# Films that contain scandium: calculated minimum direct gap, electron affinity and ionisation energy

For 20 films that contain scandium we calculated the minimum direct gap, electron affinity and ionisation energy with LDA, using CP2K 2026.2. The results are collected in the table below. The structures used here were first relaxed with PBE. The tabulated values were then calculated on those fixed structures.

```
crystal,crystal structure,film,minimum direct gap (eV),electron affinity (eV),ionisation energy (eV)
ScInO3(10-10),P6_3/mmc,9.0 Å,1.6,4.739,6.0
ScGaO3(001),C2/m,11.7 Å,2.3,4.661,7.0
ScInCdO4(11-20),R3m,7.0 Å,1.4,4.645,6.0
Sc2GeTe3Se(100),Imm2,14.5 Å,0.6,4.584,5.1
Sc5PN4(001),I4/m,4.8 Å,0.4,4.163,4.6
ScZnInO4(11-20),R3m,8.6 Å,1.6,4.146,5.8
Sc4Se2SO3(100),C2,4.4 Å,1.6,3.974,5.6
Sc3Al2N5(010),Immm,8.9 Å,0.6,3.656,4.3
ScAl2GaN4(110),P4mm,10.7 Å,0.9,3.541,4.4
Sc3AlN4(11-20),R-3m,7.8 Å,0.2,3.539,3.7
Sc3GaN4(100),I4/mmm,9.0 Å,0.9,3.401,4.3
Y2Sc2InN5(110),I4/mmm,4.7 Å,0.3,3.349,3.7
ScAlO3(11-20),R3c,10.2 Å,3.8,3.259,7.0
ScN(110),rock salt,6.4 Å,1.0,2.994,3.9
Sc4InN5(001),I4/m,4.5 Å,1.4,2.942,4.3
ScAlN2(11-20),P3m1,5.0 Å,1.8,2.832,4.5
ScGaN2(010),Pmmn,4.5 Å,2.0,2.754,4.5
Cs2KScCl6(110),Fm-3m,7.8 Å,4.0,2.651,6.6
YSc2AlN4(11-20),R3m,6.4 Å,1.5,2.604,3.8
YScAlN3(11-20),P3m1,9.6 Å,1.3,2.550,3.5
```

In most rows, a higher ionisation energy is paired with a larger minimum direct gap. Treat this as a tendency, not a rule. A counterexample: Sc5PN4(001) (ionisation energy 4.6 eV, minimum direct gap 0.4 eV) and YSc2AlN4(11-20) (ionisation energy 3.8 eV, minimum direct gap 1.5 eV). The ionisation energy of Sc5PN4(001) is higher, yet its minimum direct gap is smaller. The mean ionisation energy is 4.1 eV among the 12 crystals that contain nitrogen and 6.1 eV among those that do not.